The following band gap, formation energy and mean nearest-neighbour distance of 9 crystals that contain oxygen come from calculations I ran in ABINIT with PBE.

| crystal | structure | band gap (eV) | formation energy (eV/atom) | mean nearest-neighbour distance (Å) |
|---|---|---|---|---|
| NaCuO | half-Heusler | 0.0 | −0.42 | 2.3159 |
| Nb2CO | P3m1 | 0.0 | −0.83 | 2.0258 |
| LiAsO2 | R-3m | 1.1 | −1.17 | 2.2082 |
| TiSiN2O | Cc | 2.5 | −1.70 | 1.7182 |
| Li2ZrTeO6 | R3 | 2.7 | −2.04 | 1.9771 |
| Na2MoO4 | spinel | 4.4 | −2.07 | 1.9694 |
| WO3 | P6/mmm | 0.7 | −2.12 | 1.9127 |
| SiO2 | C222_1 | 5.6 | −2.77 | 1.6190 |
| HfO2 | P4_2/nmc | 4.7 | −3.43 | 2.0673 |

Crystals with a larger band gap mostly have a lower formation energy. TiSiN2O and WO3 go against this: TiSiN2O has the larger band gap of the two (2.5 eV against 0.7 eV), yet its formation energy is higher (−1.70 eV/atom against −2.12 eV/atom). Of all entries, NaCuO shows the highest formation energy (−0.42 eV/atom) and HfO2 the lowest (−3.43 eV/atom).